Results for crystals of the CsCl type: bulk modulus and mean nearest-neighbour distance

The table lists the bulk modulus and mean nearest-neighbour distance of 15 crystals of the CsCl type. I calculated all values with WC in SIESTA 5.4.2.

```
crystal	bulk modulus (GPa)	mean nearest-neighbour distance (Å)
FeSi	251	2.37
VMn	272	2.46
CuPd	171	2.56
FeRh	222	2.58
AuPd	183	2.75
ScRu	160	2.75
MnAu	132	2.75
NbW	253	2.79
ZrRh	182	2.83
TaNb	199	2.85
MgZr	77	3.02
LuAg	94	3.03
YAg	82	3.09
CaTl	36	3.33
CsBr	17	3.66
```

In this set, CsBr has the largest mean nearest-neighbour distance and FeSi the smallest mean nearest-neighbour distance, with values of 3.66 Å and 2.37 Å. The mean nearest-neighbour distance and the bulk modulus tend to move in opposite directions in this set. NbW does not follow this: its mean nearest-neighbour distance is larger than that of CuPd (2.79 Å against 2.56 Å), yet its bulk modulus is higher (253 GPa against 171 GPa). Although MnAu and NbW match closely in mean nearest-neighbour distance (2.75 Å against 2.79 Å), their bulk modulus is clearly different (132 GPa against 253 GPa).